## Crystals that contain tellurium: Poisson's ratio, longitudinal speed of sound and Debye temperature

Below you will find 8 crystals that contain tellurium with their Poisson's ratio, longitudinal speed of sound and Debye temperature, all of them computed with r2SCAN+D3(BJ) in GPAW.

```
crystal,structure,Poisson's ratio,longitudinal speed of sound (km/s),elastic Debye temperature (K)
ZnCd2Te2S,P3m1,0.367,3.480,174.1
HfTe2,Pa-3,0.312,3.758,212.2
Zn4TeS3,Amm2,0.302,4.935,316.2
SrTe,rock salt,0.238,3.751,217.8
Na2Ag2TeSe,P4mm,0.313,3.328,203.7
ZnCdTe2,P3m1,0.324,3.481,188.4
HgTe,zinc blende,0.355,2.784,135.3
Li2Te,antifluorite,0.210,4.001,282.6
```

The lowest Debye temperature belongs to HgTe, at 135.3 K. The highest belongs to Zn4TeS3, at 316.2 K. Looking down the columns, the crystals with the higher longitudinal speed of sound usually also have the higher Debye temperature. ZnCd2Te2S and Na2Ag2TeSe go against this. The longitudinal speed of sound of ZnCd2Te2S is higher (3.480 km/s against 3.328 km/s), but its Debye temperature is lower than that of Na2Ag2TeSe (174.1 K against 203.7 K).